The table below gives the elastic constant C13, minimum optical phonon frequency and elastic constant C12 for 13 crystals that contain tungsten. All values were obtained from PET-OMAD-S calculations carried out in UPET.

| crystal | structure | C13 (GPa) | min. optical phonon at Γ (cm⁻¹) | C12 (GPa) |
|---|---|---|---|---|
| BaCdWMoO8 | I-4 | 58.58 | 47 | 59.69 |
| SrWO4 | I4_1/a | 42.90 | 65 | 64.11 |
| Na2TiWO6 | R3 | 62.89 | 69 | 81.48 |
| Ta2WSi3C6 | P3m1 | 148.85 | 46 | 121.24 |
| NbAl7Rh3W | P312 | 89.60 | 77 | 129.14 |
| TaWGe2 | R-3m | 167.57 | -58 | 131.82 |
| Ti2PtW | P4/mmm | 159.72 | 120 | 136.02 |
| Ag2W3O9 | P-3m1 | 198.41 | 65 | 150.64 |
| WC | WC type | 203.65 | 627 | 190.72 |
| VWN2 | P-6m2 | 208.86 | 210 | 190.74 |
| TiW4 | R-3m | 185.32 | 151 | 191.26 |
| TaWMoN3 | P-6m2 | 236.97 | 56 | 202.67 |
| TaW2N3 | R32 | 255.44 | 159 | 205.54 |

Among the crystals considered, TaW2N3 has the highest elastic constant C13 (255.44 GPa), whereas SrWO4 has the lowest elastic constant C13 (42.90 GPa). The elastic constant C12 and the elastic constant C13 are positively correlated: where the elastic constant C12 is higher, the elastic constant C13 is usually higher too. This trend is not without exceptions. TiW4 has a higher elastic constant C12 than WC (191.26 GPa against 190.72 GPa), yet its elastic constant C13 is lower (185.32 GPa against 203.65 GPa). Negative values in the phonon table should be read as imaginary frequencies. Their presence shows that the structure, as given, is not dynamically stable.